This table covers 6 crystals that contain scandium. It gives their band gaps, calculated with G0W0@PBEsol. The program was VASP. The crystal structures were relaxed beforehand with a different method, HSE06. The mean atomic mass is not a calculated result. It follows from the formula.

<table>
<tr><th>crystal</th><th>structure</th><th>band gap (eV)</th><th>mean atomic mass (u)</th></tr>
<tr><td>YScAlInN4</td><td>P2/m</td><td>2.4</td><td>41.46</td></tr>
<tr><td>SrSc2ZrO6</td><td>P4/mmm</td><td>2.4</td><td>36.48</td></tr>
<tr><td>Sc5GaN6</td><td>C2/m</td><td>1.4</td><td>31.55</td></tr>
<tr><td>YSc2InN4</td><td>P2/m</td><td>1.6</td><td>43.71</td></tr>
<tr><td>SrSc2HfO6</td><td>P4/mmm</td><td>2.7</td><td>45.20</td></tr>
<tr><td>SrSc2TiO6</td><td>P4/mmm</td><td>0.9</td><td>32.14</td></tr>
</table>

The band gap is largest for SrSc2HfO6, 2.7 eV, and smallest for SrSc2TiO6, 0.9 eV. In most cases a larger band gap goes with a higher mean atomic mass. This is a tendency, not a law. Not every pair fits. For SrSc2ZrO6 the band gap is 2.4 eV and the mean atomic mass is 36.48 u. For YSc2InN4 they are 1.6 eV and 43.71 u. The mean atomic mass of SrSc2ZrO6 is lower, although its band gap is larger. Series: SrSc2TiO6 0.9 eV, SrSc2ZrO6 2.4 eV, SrSc2HfO6 2.7 eV. One element is replaced by the next one down its group. Each time the band gap grows.